# Table of Young's modulus, elastic constant C44, elastic constant C33 and Debye temperature for crystals that contain silver

For 18 crystals that contain silver, the Young's modulus, elastic constant C44, elastic constant C33 and Debye temperature were calculated with SevenNet-0 using SevenNet and are given below.

```
crystal      structure  Young's modulus (GPa)  C44 (GPa)  C33 (GPa)  elastic Debye temperature (K)
AgHF2             R-3m                  10.18       3.51       59.9                            127
Ag2AuSn           P3m1                  18.16       8.22      113.0                             94
ScAgF4            R-3m                  36.85      11.53       95.0                            237
CuAg2Sn           P3m1                  35.80      13.02      122.7                            152
YAgSO              R3m                  50.05      13.74       71.2                            229
LiAgF2          P4/mmm                  28.71      14.38       89.6                            209
ZnAg2SiS4        I-42m                  39.19      14.84       72.8                            222
Ni2CuAg3Sn2      P-4m2                  41.80      16.49      117.8                            166
NaAgO           P4/mmm                  67.78      16.87      257.0                            301
Ag2F         CdI2 type                  52.33      22.10      168.9                            202
Co2CuAg            R3m                  94.35      22.23      162.8                            276
CaAgAs           P-62m                  55.99      22.26       92.2                            231
GaAgSn2O6           R3                 125.94      32.78      177.9                            377
NiAg            P4/mmm                 121.54      50.25      153.2                            298
CoCu6Ag         P4/mmm                  95.38      52.13      144.6                            283
Al4Ni3Ag        P4/mmm                  95.98      57.38      195.2                            337
NiAgRu2           P4mm                 114.79      71.10      230.3                            271
Co2NiAg           P4mm                 103.05      73.93      123.7                            289
```

Among the crystals listed, GaAgSn2O6 has the highest Young's modulus, at 125.94 GPa, and AgHF2 the lowest, at 10.18 GPa. A general tendency is observed for the elastic constant C44 and the Young's modulus to rise together. The tendency is not followed by Al4Ni3Ag and GaAgSn2O6. Although the elastic constant C44 of Al4Ni3Ag is higher (57.38 GPa against 32.78 GPa), its Young's modulus is lower than that of GaAgSn2O6 (95.98 GPa against 125.94 GPa). The 4 crystals that contain fluorine have a mean Young's modulus of 32.02 GPa, against 75.70 GPa for the remaining ones.